Using GPAW 26.7.0 with HSE06@PBE, we obtained the electron affinity and minimum direct gap of 10 films with (11-20) faces, listed in the table below. Structures used here come from earlier relaxations with r2SCAN.

| crystal | crystal structure | film | electron affinity (eV) | minimum direct gap (eV) |
|---|---|---|---|---|
| Al2SbP(11-20) | P3m1 | 18.4 Å | 3.63 | 1.4 |
| MgHgSe2(11-20) | R3m | 10.7 Å | 4.30 | 1.9 |
| GaInP2(11-20) | R3m | 10.0 Å | 3.94 | 2.0 |
| ZnCdTeSe(11-20) | R3m | 6.4 Å | 3.65 | 2.3 |
| AlBPN(11-20) | P3m1 | 9.5 Å | 3.08 | 2.4 |
| GaP(11-20) | wurtzite | 7.7 Å | 3.51 | 2.6 |
| BaNa2S2(11-20) | P-3m1 | 9.1 Å | 1.71 | 3.4 |
| Zn2CdSeS2(11-20) | P3m1 | 3.9 Å | 3.30 | 3.5 |
| LaLuO3(11-20) | P3m1 | 7.5 Å | 1.14 | 4.7 |
| BaMgC2O6(11-20) | R-3m | 5.0 Å | 2.10 | 5.8 |

The table shows a tendency for the minimum direct gap to drop as the electron affinity rises. An exception appears between GaInP2(11-20) (electron affinity 3.94 eV, minimum direct gap 2.0 eV) and Al2SbP(11-20) (electron affinity 3.63 eV, minimum direct gap 1.4 eV). The electron affinity is larger for GaInP2(11-20), but its minimum direct gap is larger. At the top of the minimum direct gap range stands BaMgC2O6(11-20) with 5.8 eV. At the bottom stands Al2SbP(11-20) with 1.4 eV. The 4 crystals that contain phosphorus have a mean minimum direct gap of 2.1 eV, the others one of 3.6 eV.